We ran r2SCAN calculations in GPAW on 7 nickel-doped crystals, and the table shows the resulting gap between filled and empty levels and substitution energy.

| crystal | crystal structure | defect | gap between filled and empty levels (eV) | substitution energy (eV) |
|---|---|---|---|---|
| SiS2 | I-42d | Ni-doped, cell of 24 atoms | 0.499 | 3.02 |
| AlAs | zinc blende | Ni-doped, cell of 32 atoms | 0.214 | 2.40 |
| PtP2 | Pa-3 | Ni-doped, cell of 24 atoms | 0.573 | 1.28 |
| CdGeP2 | I-42d | Ni-doped, cell of 32 atoms | 0.000 | 1.27 |
| Cu2O | Pn-3m | Ni-doped, cell of 24 atoms | 0.485 | 0.38 |
| MgCuP | Pnma | Ni-doped, cell of 24 atoms | 0.000 | -0.23 |
| SrSi2 | P4_132 | Ni-doped, cell of 24 atoms | 0.000 | -0.26 |

On the whole, the substitution energy follows the gap between filled and empty levels: where the gap between filled and empty levels is larger, the substitution energy tends to be higher too. One exception to this is Ni-doped PtP2, which has a larger gap between filled and empty levels than Ni-doped SiS2 (0.573 eV against 0.499 eV), yet its substitution energy of 1.28 eV is lower than the 3.02 eV of Ni-doped SiS2. We consider only neutral defects, with energies taken for atoms exchanged with the pure elements.